Maximum atomic spin moments of selected crystals that contain cobalt

The following table summarizes calculated maximum atomic spin moments for 8 crystals that contain cobalt. The calculations employed PBEsol as implemented in SIESTA. The crystal structures were relaxed beforehand with PBE. The mean atomic mass is not a computed quantity but follows directly from the chemical formula.

```
crystal           mean atomic mass (u)  max. spin moment of an atom (μB)
CoRhAs (Pnma)                     78.9                             0.358
TiCo4W (F-43m)                    77.9                             0.369
TaNb3Co8 (R3m)                    77.6                             0.252
CoNi2Cu (R3m)                     60.0                             1.642
CoNi4Cu (Cm)                      59.5                             1.762
MnCo4Ni3 (P-4m2)                  58.3                             2.919
Fe7Co5Ni2 (Cmmm)                  57.4                             2.830
Al8CoNi7 (Pmmm)                   42.9                             0.397
```

With some exceptions, the crystals with a higher mean atomic mass show a smaller maximum atomic spin moment. One departure from the trend concerns CoNi4Cu and Al8CoNi7: the mean atomic mass of CoNi4Cu is higher (59.5 u versus 42.9 u), yet its maximum atomic spin moment (1.762 μB) is larger than that of Al8CoNi7 (0.397 μB). Averaged over the 5 crystals that contain nickel, the maximum atomic spin moment is 1.910 μB. The other crystals average 0.326 μB. The maximum atomic spin moment ranges from 0.252 μB for TaNb3Co8 to 2.919 μB for MnCo4Ni3.